Table of change in volume per atom and distance to the site's neighbours for point defects in crystals that contain aluminium

For 9 point defects in crystals that contain aluminium, the change in volume per atom and distance to the site's neighbours were calculated with MACE-MPA-0. The program used was MACE 0.3.16. The table below shows the results.

```
crystal     crystal structure                      defect  change in volume (%)  mean distance to neighbours (Å)
HfAl3                  I4/mmm                    12.5% Nb                −1.002                           2.8519
Al4NiPt3                   R3  Zn-doped, cell of 32 atoms                 0.949                           2.6972
TiAl4Ag2Mo             P4/mmm   W-doped, cell of 32 atoms                 0.331                           2.6883
AlP               zinc blende                    12.5% Te                 4.260                           2.6588
AlCoCu           half-Heusler  Pd-doped, cell of 24 atoms                 1.861                           2.5124
Al3As2P                  P3m1  Ge-doped, cell of 24 atoms                −0.500                           2.4577
AlGa2N3                    Cm   P-doped, cell of 36 atoms                 3.975                           2.2135
AlBiO3                    R3c                      25% Hf                −2.108                           2.1557
AlInCu2O4                P2/m   N-doped, cell of 32 atoms                 0.378                           1.9959
```

The largest distance to the site's neighbours in the table belongs to HfAl3 with 12.5% Nb (2.8519 Å), and the smallest to N-doped AlInCu2O4 (1.9959 Å). For these crystals, the distance to the site's neighbours and the change in volume per atom are not related in any obvious way. W-doped TiAl4Ag2Mo and AlP with 12.5% Te have nearly the same distance to the site's neighbours (2.6883 Å and 2.6588 Å), but clearly different changes in volume per atom (0.331 % and 4.260 %).